Listed here are 9 crystals of space group P4/nmm together with their density, lattice parameter a and basal-plane product of resistivity and mean free path, which were obtained from PBE calculations in VASP 6.6.1.

```
crystal	density (g/cm³)	a (Å)	basal-plane product of resistivity and mean free path (×10⁻¹⁶ Ω m²)
PtRh	16.7	2.75	4.00
RhIr	17.2	2.73	4.09
TaNb	12.5	3.31	4.63
VW	13.2	3.10	6.06
TaW	17.7	3.23	6.97
AgRh	11.0	2.79	7.99
WMo	14.5	3.17	8.13
PdIrGe	12.8	3.90	10.06
ZrAg	8.1	3.49	12.13
```

Across the table, the basal-plane product of resistivity and mean free path ranges from 4.00 ×10⁻¹⁶ Ω m² for PtRh to 12.13 ×10⁻¹⁶ Ω m² for ZrAg. There is a general tendency for the basal-plane product of resistivity and mean free path to be larger where the lattice parameter a is larger. One deviation concerns TaNb and AgRh, where the lattice parameter a is larger for TaNb (3.31 Å, compared with 2.79 Å for AgRh) but the basal-plane product of resistivity and mean free path of TaNb (4.63 ×10⁻¹⁶ Ω m²) is smaller than that of AgRh (7.99 ×10⁻¹⁶ Ω m²).